# Calculated mean nearest-neighbour distance, band gap, electron affinity and ionisation energy of films that contain chlorine

Listed in the table are the mean nearest-neighbour distance, band gap, electron affinity and ionisation energy of 8 films that contain chlorine, computed with PBE using the unnamed code.

```
crystal	crystal structure	film	mean nearest-neighbour distance (Å)	band gap (eV)	electron affinity (eV)	ionisation energy (eV)
CsCl(110)	–	14 Å, Cl at the surface	3.5233	4.3	1.00	5.34
RbCl(001)	rock salt	13.4 Å	3.3175	4.7	1.31	6.00
RbKCl2(110)	P4/mmm	9.8 Å	3.2178	4.7	1.32	6.05
KCl(110)	–	11 Å, K at the surface	3.1099	4.3	1.48	5.77
CaClF(11-20)	P6_3/mmc	9.8 Å	2.4382	5.0	1.61	6.56
NaCuCl2(11-20)	P3m1	6.1 Å	2.3588	2.2	2.61	4.82
SrPbCl4(11-20)	–	8 Å, Pb at the surface	2.9614	3.5	2.78	6.27
Sr3Ge2PbCl12(11-20)	–	8 Å, Ge at the surface	2.8599	3.3	3.13	6.40
```

At one end of the range is CsCl(110), whose mean nearest-neighbour distance is largest in the table at 3.5233 Å, and at the other end is NaCuCl2(11-20), whose mean nearest-neighbour distance is smallest, at 2.3588 Å. Crystals with a larger mean nearest-neighbour distance tend to have a smaller electron affinity, although the trend is not strict. SrPbCl4(11-20) and CaClF(11-20) are an example that does not fit. Although the mean nearest-neighbour distance of SrPbCl4(11-20) is larger (2.9614 Å, versus 2.4382 Å for CaClF(11-20)), its electron affinity is larger (2.78 eV, versus 1.61 eV).